Calculated values of formation energy and minimum direct gap across crystals of three elements

For 10 crystals of three elements, we report the formation energy and minimum direct gap as obtained from calculations with PBEsol, run in GPAW. The mean atomic mass in the table is not a result of the calculations but follows directly from the chemical formula.

| crystal | mean atomic mass (u) | formation energy (eV/atom) | minimum direct gap (eV) |
|---|---|---|---|
| Ti3GeO8 (C2) | 28.7 | -2.6377 | 3.61 |
| NbAlO4 (P-42_1m) | 30.6 | -2.7601 | 2.86 |
| Ge2PN3 (P2_1) | 36.4 | 0.2400 | 1.36 |
| CaCdO2 (P4/mmm) | 46.1 | -2.0599 | 1.22 |
| KAgF2 (P-3m1) | 46.2 | -1.7035 | 1.80 |
| Al5SbAs4 (Cm) | 55.6 | -0.3564 | 1.18 |
| Mg6Te5Se (Cm) | 71.9 | -0.8784 | 2.08 |
| Al2Ga3Sb5 (Imm2) | 87.2 | -0.1245 | 0.53 |
| Cd2PbS3 (Imm2) | 88.0 | -0.5088 | 1.83 |
| HfGeTe4 (Cmc2_1) | 126.9 | -0.4689 | 0.23 |

The formation energy is highest for Ge2PN3, with 0.2400 eV/atom, and lowest for NbAlO4, with -2.7601 eV/atom. Across the table, crystals with a larger minimum direct gap tend to have a lower formation energy, although the trend is not strict. One departure from this trend is Ge2PN3: its minimum direct gap of 1.36 eV is larger than that of HfGeTe4 (0.23 eV), yet its formation energy, 0.2400 eV/atom, is higher than the -0.4689 eV/atom of HfGeTe4. Another case of this kind involves Cd2PbS3 and CaCdO2. With 1.83 eV, the minimum direct gap of Cd2PbS3 is larger than the 1.22 eV found for CaCdO2, and yet the formation energy of Cd2PbS3 (-0.5088 eV/atom) is higher than that of CaCdO2 (-2.0599 eV/atom). The 3 crystals that contain oxygen have a mean formation energy of -2.4859 eV/atom, compared with -0.5429 eV/atom for the rest.